# Computed minimum optical phonon frequency, mean nearest-neighbour distance and formation energy of crystals of space group I-4 that contain oxygen

Below are the minimum optical phonon frequency, mean nearest-neighbour distance and formation energy of 14 crystals of space group I-4 that contain oxygen. All values come from MACE-MPA-0 calculations run in MACE.

\begin{tabular}{lrrr}
\hline
crystal & min. optical phonon at Γ (cm⁻¹) & mean nearest-neighbour distance (Å) & formation energy (eV/atom) \\
\hline
SrCaHfIrO6 & -93.6 & 2.1265 & -2.6478 \\
BeSO4 & 168.8 & 1.5068 & -2.0147 \\
Cd4SiSnO8 & 47.3 & 1.9347 & -1.6389 \\
Zr2HfSiO8 & 92.5 & 1.8961 & -3.3950 \\
LiCdPO4 & 131.5 & 1.7182 & -2.2046 \\
SrZrOsPbO6 & -44.6 & 2.1572 & -2.2471 \\
BeSeO4 & 168.0 & 1.6427 & -1.4849 \\
SrZrNbPbO6 & -67.2 & 2.1864 & -2.7355 \\
LiLaZrHfO6 & -227.3 & 2.1685 & -3.3178 \\
BiAsO4 & 42.8 & 1.8141 & -1.3220 \\
AlPO4 & 106.5 & 1.5732 & -2.8389 \\
MgZn4O5 & 126.8 & 1.9955 & -1.8075 \\
Cu4SiSnO8 & 68.8 & 1.8364 & -1.1981 \\
YScTa2O8 & 58.8 & 1.9613 & -3.3350 \\
\hline
\end{tabular}

The minimum optical phonon frequency is highest for BeSO4 (168.8 cm⁻¹) and lowest for LiLaZrHfO6 (-227.3 cm⁻¹). On the whole, the mean nearest-neighbour distance goes down as the minimum optical phonon frequency goes up: where the minimum optical phonon frequency is higher, the mean nearest-neighbour distance is mostly smaller.

The trend does not hold for MgZn4O5 and BiAsO4. The minimum optical phonon frequency is 126.8 cm⁻¹ for MgZn4O5 and 42.8 cm⁻¹ for BiAsO4, while the mean nearest-neighbour distance is 1.9955 Å for MgZn4O5, which is larger than the 1.8141 Å of BiAsO4. On average, the minimum optical phonon frequency is -76.1 cm⁻¹ for the 3 crystals that contain hafnium and 73.4 cm⁻¹ for all others. The phonon frequencies are listed with imaginary values shown as negative numbers. Any such value tells us the structure isn't stable in this form.